### Formation energy, band gap and volume per atom for a set of crystals that contain strontium

ABINIT calculations with PBE gave the formation energy, band gap and volume per atom of the 10 crystals that contain strontium in the table. Unlike the other columns, the mean atomic mass is fixed by the formula alone.

```
crystal	mean atomic mass (u)	formation energy (eV/atom)	band gap (eV)	volume per atom (Å³)
SrLi2Ta2O7 (I4/mmm)	47.9	-2.802	2.27	12.12
SrHfO3 (I4/mcm)	62.8	-3.334	4.14	13.89
Sr2H3NO6 (P-62m)	24.0	-1.552	2.91	11.60
SrZrO3 (I4/mcm)	45.4	-3.253	3.66	14.19
BaSrHfTiO6 (F-43m)	54.7	-3.209	2.51	13.49
Sr2TiSnO6 (I4/m)	43.8	-2.641	2.87	12.90
Sr2HfTiO6 (Fm-3m)	49.8	-3.216	2.56	13.14
BaSrZrTiO6 (Pmmm)	46.0	-3.160	2.31	13.69
Sr2TiSnO6 (Fm-3m)	43.8	-2.629	3.13	12.99
Sr2ZrTiO6 (I4/m)	41.0	-3.196	2.63	13.13
```

The largest volume per atom belongs to SrZrO3, at 14.19 Å³, and the smallest volume per atom to Sr2H3NO6, at 11.60 Å³. On the whole, the formation energy is lower for crystals whose volume per atom is larger. Not every pair fits. Although the volume per atom of BaSrZrTiO6 is larger than that of Sr2HfTiO6 (13.69 Å³, 13.14 Å³), its formation energy, -3.160 eV/atom, is higher than the -3.216 eV/atom of Sr2HfTiO6.